I calculated the density and mean nearest-neighbour distance of 14 crystals that contain silver with MACE-MPA-0, using MACE 0.3.16, and the values are collected in the table below. I added the mean atomic mass for comparison, but it comes straight from the formula rather than from the calculations.

```
crystal             mean atomic mass (u)  density (g/cm³)  mean nearest-neighbour distance (Å)
CoCu2Ag2Rh3 (P1)                    88.8           10.310                               2.5839
CoAg2Bi (Heusler)                  120.9           10.301                               2.9364
FeAg (P4/mmm)                       81.9            9.029                               2.7159
Cu2AgSn (F-43m)                     88.4            8.976                               2.7698
Ag2O (CdI2 type)                    77.2            8.844                               2.3437
AlAg3 (Fm-3m)                       87.6            8.504                               2.8118
Mg2Cd2AgAu (P-6m2)                  96.4            7.989                               2.8427
InAg2Sb (Pmma)                     113.1            7.707                               2.8664
Ag3AsO3 (R3c)                       63.8            7.207                               2.0124
CrAgTe2 (R3m)                      103.8            6.440                               2.7588
AgTe (wurtzite)                    117.7            6.029                               2.7659
Ba2AgSb (Heusler)                  126.1            5.585                               3.6516
Na2Al3AgO6 (C2/c)                   27.6            4.457                               2.0577
Cr4AlAgS8 (F-43m)                   42.8            3.827                               2.3483
```

- The spread in mean nearest-neighbour distance is set by Ba2AgSb, at 3.6516 Å, and Ag3AsO3, at 2.0124 Å.
- As far as I can see, mean nearest-neighbour distance and mean atomic mass tend to rise together here.
- An exception I noticed is AlAg3: its mean nearest-neighbour distance of 2.8118 Å is above the 2.7588 Å of CrAgTe2, but its mean atomic mass, 87.6 u, is lower than the 103.8 u I get for CrAgTe2.

Calculations of this kind do not tell us whether all of these crystals can actually be made, and some of them exist only on paper.